We calculated the volume per atom, shear modulus and Poisson's ratio of 9 crystals of three elements with PBEsol+D3(BJ)-ATM. The calculations used the unnamed code. The table gives the results.

```
crystal,volume per atom (Å³),shear modulus (GPa),Poisson's ratio
YAlO3 (cubic perovskite),9.8,154,0.22
YAlO3 (Imma),9.9,106,0.28
ZrGeO4 (I-4m2),12.3,55,0.37
NaMgP (P4/nmm),20.2,26,0.25
NaMgAs (P4/nmm),21.6,24,0.25
CaMg2Sb2 (P-3m1),26.6,30,0.24
CaMg2Bi2 (P-3m1),28.2,26,0.24
Zn3HgTe4 (P-43m),28.5,21,0.33
HgZnTe2 (P-4m2),30.0,18,0.34
```

The volume per atom is largest for HgZnTe2, at 30.0 Å³, and smallest for YAlO3 (cubic perovskite), at 9.8 Å³. Shear modulus and volume per atom mostly run in opposite directions. A higher shear modulus usually comes with a smaller volume per atom. CaMg2Sb2 and NaMgP go against this trend. The shear modulus of CaMg2Sb2 is higher (30 GPa against 26 GPa). Yet its volume per atom is larger: 26.6 Å³ against 20.2 Å³. The mean volume per atom is 10.7 Å³ among the 3 crystals that contain oxygen and 25.9 Å³ among the remaining ones.